## Table of density of states near the Fermi level, mean nearest-neighbour distance and work function for films that contain silicon

Values of density of states near the Fermi level, mean nearest-neighbour distance and work function for 12 films that contain silicon are given below. They were computed with the unnamed plane-wave code using PBEsol.

```
crystal          crystal structure                     film  DOS within 0.2 eV of the Fermi level (states/eV per atom)  mean nearest-neighbour distance (Å)  work function (eV)
CoNiSi2(010)                     –  12 Å, Co at the surface                                                       0.49                                 2.23                4.27
NiSi(001)                        –  11 Å, Ni at the surface                                                       0.38                                 2.26                4.47
Co2CuAgSi4(010)                  –  11 Å, Ag at the surface                                                       0.45                                 2.30                3.72
Si2As3P5(11-20)                  –   9 Å, Si at the surface                                                       0.53                                 2.30                5.01
Si7Pb(11-20)                   R3m                    9.9 Å                                                       0.27                                 2.37                4.53
CaCo2Si2(100)               I4/mmm                   11.5 Å                                                       0.59                                 2.37                4.15
TiVSi2Ge2(110)                F222                    8.2 Å                                                       0.74                                 2.49                4.18
TiTaSi3Ge(110)                   –   8 Å, Ge at the surface                                                       0.54                                 2.52                4.26
WSi2(110)                   I4/mmm                   20.4 Å                                                       0.33                                 2.56                4.36
MgSi(010)                      P-1                   11.5 Å                                                       0.26                                 2.57                3.26
BaSi2(10-11)                P6/mmm                    8.7 Å                                                       0.44                                 2.71                3.19
Th2SiGe(010)                     –  12 Å, Th at the surface                                                       0.91                                 2.83                3.45
```

Of all entries, Th2SiGe(010) has the highest density of states near the Fermi level, at 0.91 states/eV per atom, and MgSi(010) the lowest, at 0.26 states/eV per atom. Work function and density of states near the Fermi level show no clear relation in this table. For the 3 entries that contain germanium, the mean density of states near the Fermi level is 0.73 states/eV per atom. It is 0.42 states/eV per atom for all other entries.